Below are elastic constant C33 and volume per atom for 7 crystals of two elements. Every value is a calculated result. The calculations used PBE and were run in CP2K 2026.2.

\begin{tabular}{lrrr}
\hline
crystal & structure & C33 (GPa) & volume per atom (Å³) \\
\hline
NbTe4 & P4/mcc & 80 & 31.1 \\
Li3P & P6/mmm & 83 & 19.7 \\
SrSi2 & P6/mmm & 86 & 22.9 \\
VAl & P4/mmm & 236 & 14.2 \\
BP & wurtzite & 451 & 11.8 \\
SiC & R-3m & 495 & 11.1 \\
PtRu5 & P-6m2 & 556 & 14.1 \\
\hline
\end{tabular}

Of all crystals in the table, PtRu5 has the highest elastic constant C33, with 556 GPa. NbTe4 has the lowest, with 80 GPa. Sorting by elastic constant C33 gives a rough picture of the volume per atom. Crystals with a higher elastic constant C33 mostly have a smaller volume per atom. SrSi2 and Li3P are an example of an exception. Although the elastic constant C33 of SrSi2 is higher, at 86 GPa against 83 GPa, its volume per atom is larger, at 22.9 Å³ against 19.7 Å³.